Minimum optical phonon frequency, mean nearest-neighbour distance and maximum zone-centre phonon frequency without LO shift of crystals that contain tin

The table lists the minimum optical phonon frequency, mean nearest-neighbour distance and maximum zone-centre phonon frequency without LO shift of 9 crystals that contain tin, all calculated with MACE-MPA-0 in MACE 0.3.16.

| crystal | structure | min. optical phonon at Γ (cm⁻¹) | mean nearest-neighbour distance (Å) | max. phonon at Γ, no LO shift (cm⁻¹) |
|---|---|---|---|---|
| CoNiSnS4 | Cm | 69 | 2.26 | 370.18 |
| Ni4Pt4Ge3Sn5 | Pm | 22 | 2.57 | 219.26 |
| SrGaSn | P6_3/mmc | 36 | 2.95 | 179.98 |
| MgZnSn2O4 | Pmmm | -288 | 2.15 | 460.33 |
| PdPtSn2 | Pmn2_1 | 49 | 2.70 | 170.37 |
| AuPd3Sn4 | C2/m | 52 | 2.77 | 183.52 |
| Si5Ge5Sn2 | Pm | 61 | 2.44 | 378.93 |
| Ti5GeSnC5 | Cm | 113 | 2.11 | 686.82 |
| KSn2BiO6 | C2/m | -76 | 2.11 | 694.11 |

Sorting the table by maximum zone-centre phonon frequency without LO shift shows the mean nearest-neighbour distance decreasing for the most part. A departure from this is found for SrGaSn and PdPtSn2. Although the maximum zone-centre phonon frequency without LO shift of SrGaSn is higher (179.98 cm⁻¹ versus 170.37 cm⁻¹), its mean nearest-neighbour distance is larger (2.95 Å versus 2.70 Å). Negative values in the list of phonon frequencies stand for imaginary frequencies. A structure showing one or more of these is not stable in the present form.